## Table of outward shift of the neighbours and density of states near the Fermi level for point defects in crystals that contain nickel

Below are the outward shift of the neighbours and density of states near the Fermi level of 9 point defects in crystals that contain nickel. All values come from calculations with PBEsol in VASP.

```
crystal,crystal structure,defect,mean outward shift of neighbours (Å),DOS within 0.4 eV of the Fermi level (states/eV per atom)
Fe6NiPt,P4/mmm,"Ni vacancy, cell of 31 atoms",-0.1,1.029
Ni2Si,Pnma,"Ni vacancy (site 1 of 2), cell of 23 atoms",0.0,0.416
Al5Ni,P2/m,"Ni-on-Al antisite (next to 8 Al and 4 Ni), cell of 36 atoms",0.0,0.370
CoNiPt,P3m1,"Co-on-Pt antisite, cell of 27 atoms",0.0,1.208
CoNi3Si8,I4/mmm,"Co-on-Si antisite, cell of 24 atoms",0.1,0.353
CoNiSi4,P4/mmm,"Co vacancy, −2% biaxial strain in the (001) plane, cell of 23 atoms",-0.1,0.229
V2CoNiSi2,P-4m2,"Co vacancy, cell of 23 atoms",-0.1,0.858
Hf2TiNiSi8,Pm,"Si vacancy (next to 2 Ni and 2 Si), cell of 23 atoms",-0.2,0.387
FeNi3,Cu3Au type,"Ni-on-Fe antisite, cell of 32 atoms",0.0,0.963
```

- The density of states near the Fermi level ranges from 0.229 states/eV per atom for the Co vacancy in CoNiSi4 to 1.208 states/eV per atom for the Co-on-Pt antisite in CoNiPt.
- No clear connection between the outward shift of the neighbours and the density of states near the Fermi level can be read from this table.
- Among the crystals, 5 contain silicon. Their mean density of states near the Fermi level is 0.449 states/eV per atom, while the other crystals have a mean of 0.892 states/eV per atom.